**Crystals that contain manganese: net spin moment per atom and mean nearest-neighbour distance**

For 9 crystals that contain manganese we calculated the net spin moment per atom and mean nearest-neighbour distance with PBE, running GPAW 26.7.0, and the results are summarised below.

\begin{tabular}{lrrr}
\hline
crystal & structure & net moment per atom (μB) & mean nearest-neighbour distance (Å) \\
\hline
MnAlFe2 & Heusler & 0.503 & 2.462 \\
MnCo2RuSi2 & P-3m1 & 0.833 & 2.420 \\
Mn3Au3Sn2 & Amm2 & 1.429 & 2.819 \\
Mn2ZnS4 & spinel & 0.574 & 2.330 \\
MnZn3 & P4/mmm & 0.000 & 2.667 \\
Mn3Zn4Cu & Im-3m & 0.000 & 2.602 \\
MnO2 & P4\_2nm & 0.000 & 1.877 \\
Mn2P & P-62m & 1.155 & 2.327 \\
HfTiMn2O6 & R3 & 0.000 & 2.005 \\
\hline
\end{tabular}

Across these crystals, the mean nearest-neighbour distance shows no clear trend with the net spin moment per atom. Of these crystals, Mn3Au3Sn2 has the largest mean nearest-neighbour distance, at 2.819 Å, whilst MnO2 has the smallest mean nearest-neighbour distance, at 1.877 Å.